The table below lists band gap and surface energy for 16 films with (11-20) faces. All values were calculated with PBEsol in Quantum ESPRESSO.

```
crystal,crystal structure,film,band gap (eV),surface energy (J/m²)
CdZnS2(11-20),R3m,9.8 Å,1.9,0.376
Hg5Te3Se2(11-20),R3m,4.5 Å,1.2,0.132
Sc2V(11-20),P-6m2,9.4 Å,0.0,1.577
Cd2Hg2Te3Se(11-20),P3m1,11.3 Å,0.8,0.172
ZrTiN2(11-20),P-6m2,7.6 Å,0.0,2.803
ScTaC2(11-20),R-3m,6.3 Å,0.0,3.306
CoRh(11-20),R-3m,7.8 Å,0.0,2.627
CoNiPt(11-20),P3m1,5.2 Å,0.0,2.398
AlH3(11-20),R-3c,4.4 Å,2.9,0.694
Al3GaBiAs3(11-20),R3m,10.3 Å,0.3,0.582
Ga4InSbAs4(11-20),R3m,8.3 Å,0.8,0.559
NbP(11-20),WC type,8.2 Å,0.0,2.616
Zr2CN(11-20),R-3m,8.2 Å,0.0,3.194
ZnBe3Se2S2(11-20),R3m,9.0 Å,1.9,0.422
TiAl3Cu(11-20),P3m1,8.3 Å,0.0,1.465
MgCdSeS(11-20),P3m1,4.2 Å,2.8,0.384
```

The surface energy of ScTaC2(11-20) is the highest in the set (3.306 J/m²). The surface energy of Hg5Te3Se2(11-20) is the lowest (0.132 J/m²). In most cases, a higher surface energy goes with a smaller band gap. Compare AlH3(11-20) and Cd2Hg2Te3Se(11-20). Surface energy: 0.694 J/m² and 0.172 J/m². Band gap: 2.9 eV and 0.8 eV. So AlH3(11-20) has the higher surface energy but the larger band gap.